# Computed Young's modulus, bulk modulus, formation energy and mean nearest-neighbour distance for crystals that contain phosphorus

Here are 20 crystals that contain phosphorus. We calculated their Young's modulus, bulk modulus, formation energy and mean nearest-neighbour distance with MACE-MPA-0, using MACE 0.3.16.

\begin{tabular}{lrrrr}
\hline
crystal & Young's modulus (GPa) & bulk modulus (GPa) & formation energy (eV/atom) & mean nearest-neighbour distance (Å) \\
\hline
NaLiFe2P2 (P4mm) & 88.23 & 50 & -0.566 & 2.41 \\
SrZn2AsP (P3m1) & 81.57 & 62 & -0.679 & 2.63 \\
Al6Sb2As3P (Cm) & 83.36 & 70 & -0.377 & 2.46 \\
Al5As2P3 (R3m) & 104.63 & 91 & -0.566 & 2.40 \\
Na3Bi2PS6 (P-3m1) & 64.33 & 41 & -0.596 & 2.79 \\
Ga3As2P (I-4m2) & 97.73 & 71 & -0.371 & 2.44 \\
AlIn2As2P (Imm2) & 74.02 & 67 & -0.333 & 2.49 \\
AlGaTlP3 (P3m1) & 78.43 & 78 & -0.250 & 2.41 \\
Al5InPN5 (P3m1) & 161.06 & 149 & -0.960 & 1.94 \\
AlGa2In3As4P2 (C222) & 72.35 & 63 & -0.310 & 2.50 \\
In3B2As3P2 (R3m) & 62.42 & 69 & 0.137 & 2.30 \\
In4AsP3 (P-43m) & 69.59 & 65 & -0.234 & 2.60 \\
Al3GaIn3P7 (R3m) & 94.05 & 80 & -0.394 & 2.44 \\
Al8Sb4As3P (R3m) & 73.64 & 63 & -0.299 & 2.50 \\
TiP (rock salt) & 212.52 & 114 & -1.142 & 2.46 \\
BaNbPO2 (P4/mmm) & 129.95 & 112 & -1.959 & 2.37 \\
CrMoP2 (P-6m2) & 306.56 & 198 & -0.562 & 2.38 \\
ScP (rock salt) & 178.20 & 102 & -1.504 & 2.66 \\
Al3Ga3As4P2 (Pmn2\_1) & 98.61 & 79 & -0.448 & 2.43 \\
AlGa3In2As3P3 (Cm) & 85.54 & 69 & -0.348 & 2.45 \\
\hline
\end{tabular}

The Young's modulus and the formation energy mostly pull in opposite directions. The crystals with the higher Young's modulus tend to have the lower formation energy. The trend isn't perfect. Compare AlGa3In2As3P3 with Na3Bi2PS6. Young's modulus: 85.54 GPa and 64.33 GPa. Formation energy: -0.348 eV/atom and -0.596 eV/atom. So AlGa3In2As3P3 has the higher Young's modulus, but its formation energy is higher. Here's another one. Ga3As2P has the higher Young's modulus, 97.73 GPa against 81.57 GPa for SrZn2AsP. But its formation energy is higher: -0.371 eV/atom against -0.679 eV/atom. Now group them. Crystals that contain arsenic: 11 of them, mean formation energy -0.348 eV/atom. All the others: mean formation energy -0.881 eV/atom. For the formation energy, the two ends are In3B2As3P2 at 0.137 eV/atom and BaNbPO2 at -1.959 eV/atom.

We cannot tell from these calculations whether each crystal can actually be made. Some exist only on paper.